Calculations with PET-OMAD-S in UPET supply the bulk modulus and lattice parameter a of 9 crystals with the antifluorite structure, which the following table sets side by side.

```
crystal  bulk modulus (GPa)  a (Å)
K2Te                   12.7  8.093
Na2Se                  23.3  6.783
K2S                    19.3  7.334
In2Pt                  98.6  6.374
Be2B                  137.5  4.558
Li2O                   78.6  4.579
K2O                    30.6  6.332
Li2Te                  27.5  6.447
K2Se                   16.0  7.612
```

Sort the crystals by bulk modulus, and their lattice parameters a mostly run the other way. The trend does not hold for In2Pt and Li2O. The bulk modulus of In2Pt (98.6 GPa) exceeds that of Li2O (78.6 GPa), while the lattice parameter a of In2Pt (6.374 Å) is larger than the 4.579 Å of Li2O.

The bulk modulus ranges from 12.7 GPa for K2Te up to 137.5 GPa for Be2B. Split the table in two: 4 crystals contain potassium and average a bulk modulus of 19.6 GPa, and the remaining ones average 73.1 GPa. The series K2O 30.6 GPa, K2S 19.3 GPa, K2Se 16.0 GPa, K2Te 12.7 GPa changes a single element down its group, and the bulk modulus decreases throughout.